Calculated Debye temperature, Poisson's ratio and formation energy for a set of crystals that contain arsenic

The Debye temperature, Poisson's ratio and formation energy shown below for 13 crystals that contain arsenic were calculated with MACE-MPA-0, with every run done in MACE.

```
crystal              elastic Debye temperature (K)  Poisson's ratio  formation energy (eV/atom)
Al2Ga3InSb4As2 (C2)                          189.7            0.351                        0.03
In2AsP (P4/nmm)                              259.6            0.313                       -0.02
In5AsP3N (R3m)                               262.9            0.329                       -0.08
In4As3P (Pm)                                 234.0            0.314                       -0.25
GaIn6As7 (R3)                                220.5            0.321                       -0.26
Ga3In2As5 (Imm2)                             247.9            0.303                       -0.29
Ni6As2P (P-6)                                248.9            0.430                       -0.31
Ga5As3P2 (Imm2)                              345.4            0.269                       -0.39
Pt4SbAs7 (R3)                                307.3            0.289                       -0.50
Nb4AsP3 (Cm)                                 508.6            0.280                       -0.89
Ba2CaAs2 (Cmc2_1)                            183.2            0.289                       -1.13
Na2TaAsO6 (R-3)                              456.3            0.336                       -2.15
CeAsO4 (I4_1/a)                              386.4            0.336                       -2.43
```

No clear relation between formation energy and Poisson's ratio shows up in this table.